For 15 films that contain tungsten, we calculated the surface energy and mean nearest-neighbour distance with MACE-MPA-0 in MACE, and the results are collected in the table below.

```
crystal         crystal structure    film  surface energy (J/m²)  mean nearest-neighbour distance (Å)
TiW4(100)                    C2/m  12.8 Å                   3.67                               2.7033
WMo3(0001)                   R-3m   5.4 Å                   3.36                               2.5601
NbWB2(010)                   Amm2   8.0 Å                   3.29                               2.0762
NbW2(010)                    Fmmm  11.4 Å                   2.99                               2.7443
TaNbW3(110)                  I4mm   6.8 Å                   2.91                               2.7205
TiW(100)                     Cmmm   9.4 Å                   2.46                               2.6991
Cu5W(10-10)                P6_322   7.7 Å                   2.05                               2.5311
TaWSi4(010)                  Cmmm  15.9 Å                   2.02                               2.6029
WSiGe(100)                   I4mm   4.9 Å                   2.00                               2.5619
W2Si3Ge(110)                 P4mm   6.9 Å                   1.75                               2.5679
CrWSi2Ge2(010)               Amm2   4.6 Å                   1.30                               2.5281
WP2(010)                   Cmc2_1  16.6 Å                   1.20                               2.2756
TaWN2(11-20)                 P3m1   9.1 Å                   0.99                               1.9754
CuWO4(001)                   P2/c   7.5 Å                   0.75                               1.8491
TiWO5(100)                 Pmn2_1   3.8 Å                   0.43                               1.8162
```

At 3.67 J/m², the surface energy of TiW4(100) is the highest in the table. That of TiWO5(100), 0.43 J/m², is the lowest. A higher surface energy is, for most entries, accompanied by a larger mean nearest-neighbour distance. For NbWB2(010) and W2Si3Ge(110), the trend does not hold: the surface energy is 3.29 J/m² for NbWB2(010) and 1.75 J/m² for W2Si3Ge(110), whereas the mean nearest-neighbour distance is 2.0762 Å and 2.5679 Å, respectively, so the mean nearest-neighbour distance of NbWB2(010) is smaller. A further exception is WMo3(0001) compared with TiW(100): its surface energy is higher (3.36 J/m² against 2.46 J/m²), yet its mean nearest-neighbour distance is smaller (2.5601 Å against 2.6991 Å). The 3 crystals that contain niobium have a mean surface energy of 3.06 J/m², compared with 1.83 J/m² for the rest.